**Crystals that contain lanthanum, with calculated density and volume per atom**

This table holds calculated density and volume per atom for 12 crystals that contain lanthanum. The method was PBE, and the program Quantum ESPRESSO.

| crystal | structure | density (g/cm³) | volume per atom (Å³) |
|---|---|---|---|
| LaGa2BiO6 | R3 | 7.9 | 12.330 |
| LaFe2BiO6 | R3 | 7.3 | 12.579 |
| LaTa2AlO8 | P2 | 7.3 | 12.424 |
| LaFe4As12 | Im-3 | 7.1 | 17.266 |
| LaCo2B2 | I4/mmm | 7.0 | 13.291 |
| LaTiNO2 | Pmma | 6.2 | 12.459 |
| LaRhSi3 | I4mm | 6.0 | 18.154 |
| RbLaZr2O6 | P4/mmm | 5.8 | 14.479 |
| La3Mg3Ga2Tl | P-6 | 5.7 | 26.859 |
| La2YScO6 | R3 | 5.7 | 14.895 |
| LiLa | P4/mmm | 4.1 | 29.386 |
| La2Mg17 | P6_3/mmc | 2.4 | 24.869 |

In general, the density is lower where the volume per atom is larger. Compared with LaTiNO2, LaFe4As12 has a larger volume per atom, 17.266 Å³ against 12.459 Å³. Its density, however, is higher: 7.1 g/cm³ against 6.2 g/cm³. Density is the mean atomic mass divided by the volume per atom. For LaFe4As12 the volume per atom is larger than for LaTiNO2, yet its mean atomic mass is 74 u against 47 u. The heavier atoms are therefore why LaFe4As12 is the denser crystal. Averaged over the 6 crystals that contain oxygen, the volume per atom is 13.194 Å³, against 21.637 Å³ for the remaining crystals.

The calculations do not establish that every one of these crystals can be produced. Some of them exist only on paper.